The table lists the band gap on the k-point mesh and volume per atom of 17 crystals of space group C2 that contain oxygen, calculated with PBE+U in VASP. Zero stands for any gap under 0.1 eV.

```
crystal       gap on the k-point mesh (eV)  volume per atom (Å³)
Li5Ti2Ni5O12                           0.6                   9.0
LiCo2P2O8                              0.8                  13.8
SrCrAlO4                               0.9                  15.1
Zn2CrP2O9                              0.9                  13.4
Ca4Cr6ReO16                            1.1                  16.2
PrNbCrO6                               1.2                  13.1
Mn11ZnO16                              1.3                  11.7
MnGa2As3O12                            1.3                  15.1
Cs2VMo3O12                             1.5                  15.7
SrCo2B2O7                              1.7                  14.9
PrNbVO6                                2.0                  13.2
K2Fe4GeO9                              2.4                  16.3
ZnFeS3O8                               2.5                  15.7
Li5VSi2O8                              2.5                  10.9
Ga2FeP3O12                             2.9                  14.0
MnCoP2O7                               3.2                  11.5
LiTaNiO4                               3.2                  11.4
```

The largest volume per atom belongs to K2Fe4GeO9 (16.3 Å³), the smallest volume per atom to Li5Ti2Ni5O12 (9.0 Å³). Across these crystals, band gap on the k-point mesh and volume per atom vary without a clear connection. Averaged over the 4 crystals that contain lithium, the volume per atom is 11.3 Å³. Over the others it is 14.3 Å³.